Computed mean nearest-neighbour distance, maximum zone-centre phonon frequency without LO shift and density for crystals that contain tellurium

Listed below are 19 crystals that contain tellurium with their mean nearest-neighbour distance, maximum zone-centre phonon frequency without LO shift and density, all calculated with PBEsol using GPAW 26.7.0.

```
crystal     structure  mean nearest-neighbour distance (Å)  max. phonon at Γ, no LO shift (cm⁻¹)  density (g/cm³)
In3AuP2Te2      P-4m2                                 2.61                                298.03            6.198
WTeO6            P4mm                                 1.86                                991.15            6.244
In3CuP2Te2      P-4m2                                 2.55                                305.95            5.509
Pb4TeSeS2        P3m1                                 2.85                                194.83            6.426
SnPbTe2        P4/nmm                                 3.14                                103.15            7.514
Sc2Te3           C2/c                                 2.90                                228.66            6.276
NaAgHgTe2       P-4m2                                 2.88                                203.17            6.620
MgCdTe2          P3m1                                 2.79                                245.97            4.841
CsRbTeI6        F-43m                                 3.19                                163.96            4.753
Ga2Cu2TeS3         C2                                 2.32                                342.45            4.983
SnTe              R3m                                 3.13                                 31.99            6.621
ZnTe           P6_422                                 2.66                                203.30            6.408
Sn3Te2Se        P-3m1                                 3.06                                142.65            6.536
SrHfSb2Te2       P4mm                                 3.04                                154.80            7.693
BaTe3         P-42_1m                                 3.11                                145.88            6.541
GeBiTe2          P2/m                                 3.09                                119.67            7.611
ZnHgTeS          Pmm2                                 2.49                                244.45            6.703
Pb4TeSe2S        C2/m                                 3.03                                173.51            8.287
Li3GaPbTe4      P-43m                                 2.76                                325.64            4.893
```

A larger mean nearest-neighbour distance mostly goes with a lower maximum zone-centre phonon frequency without LO shift in this table. CsRbTeI6 and GeBiTe2 are one exception to this tendency: CsRbTeI6 has the larger mean nearest-neighbour distance (3.19 Å against 3.09 Å), yet its maximum zone-centre phonon frequency without LO shift is higher (163.96 cm⁻¹ against 119.67 cm⁻¹). Crystals that contain tin, 3 in number, have a mean maximum zone-centre phonon frequency without LO shift of 92.60 cm⁻¹, while the rest average 271.34 cm⁻¹. The highest maximum zone-centre phonon frequency without LO shift in the table belongs to WTeO6, at 991.15 cm⁻¹, and the lowest to SnTe, at 31.99 cm⁻¹.